### Calculated density, mean nearest-neighbour distance and minimum direct gap of crystals of three elements

9 crystals of three elements are listed below with their density, mean nearest-neighbour distance and minimum direct gap. All values were calculated with LDA in VASP. Volumes from LDA tend to be slightly too small, which makes the densities slightly too high.

| crystal | structure | density (g/cm³) | mean nearest-neighbour distance (Å) | minimum direct gap (eV) |
|---|---|---|---|---|
| LiMgP | half-Heusler | 1.997 | 2.5614 | 2.56 |
| Li2PCl5 | I4/m | 2.408 | 2.3169 | 0.52 |
| CaTiO3 | Pnma | 4.203 | 2.0083 | 2.40 |
| K2Sn2Se5 | C2/c | 4.647 | 2.6988 | 0.97 |
| Zn3SeS2 | Cc | 4.785 | 2.3145 | 1.80 |
| Zr3SiO8 | Pmm2 | 5.743 | 1.9168 | 3.02 |
| Zn4Te3Se | P-43m | 5.844 | 2.5078 | 1.04 |
| GeSnC6 | P-42m | 5.895 | 1.7511 | 0.88 |
| SnPbO3 | Amm2 | 9.233 | 2.0882 | 2.55 |

No trend links the mean nearest-neighbour distance to the minimum direct gap among the listed crystals. Li2PCl5 and Zn3SeS2 have nearly the same mean nearest-neighbour distance (2.3169 Å and 2.3145 Å) but clearly different minimum direct gap (0.52 eV and 1.80 eV).